**Computed minimum direct gaps for a set of crystals that contain arsenic**

For 15 crystals that contain arsenic, the minimum direct gaps were calculated with r2SCAN+rVV10 in VASP 6.6.1. The values are given below. Prior to these calculations, all structures had been relaxed with r2SCAN. Mean atomic masses are taken from the formulas, not from the calculations.

| crystal | mean atomic mass (u) | minimum direct gap (eV) |
|---|---|---|
| AlIn2Sb2As (I-4m2) | 95.84 | 0.43 |
| In4B2Sb3As3 (C2) | 89.25 | 0.27 |
| Al2GaInSb3As (Pm) | 84.84 | 0.40 |
| Al3BiSbAs (P3m1) | 81.10 | 0.24 |
| AlGa2Sb2As (Imm2) | 80.81 | 0.99 |
| In8AsP7 (Cm) | 75.64 | 0.87 |
| ZnGeAs2 (I-42d) | 71.96 | 0.58 |
| Ga7As6P (R3m) | 69.18 | 1.05 |
| AlInAsP (Pmn2_1) | 61.92 | 1.74 |
| Mg6Sb3As (R-3m) | 58.60 | 0.62 |
| BeGeAs2 (I-42d) | 57.87 | 1.34 |
| Zr2SbAs3S12 (Pm) | 50.76 | 1.37 |
| MgSiAsP (I2_12_12_1) | 39.57 | 1.51 |
| AsNO (Cc) | 34.98 | 3.72 |
| KAsF6 (R-3) | 28.50 | 6.41 |

- Crystals with a larger minimum direct gap mostly have a lower mean atomic mass.
- AlIn2Sb2As and Al3BiSbAs run against this. AlIn2Sb2As has the larger minimum direct gap (0.43 eV against 0.24 eV), but its mean atomic mass, 95.84 u, is higher than the 81.10 u of Al3BiSbAs.
- Averaged over the 7 crystals that contain antimony, the minimum direct gap is 0.62 eV. Over the remaining crystals it is 2.15 eV.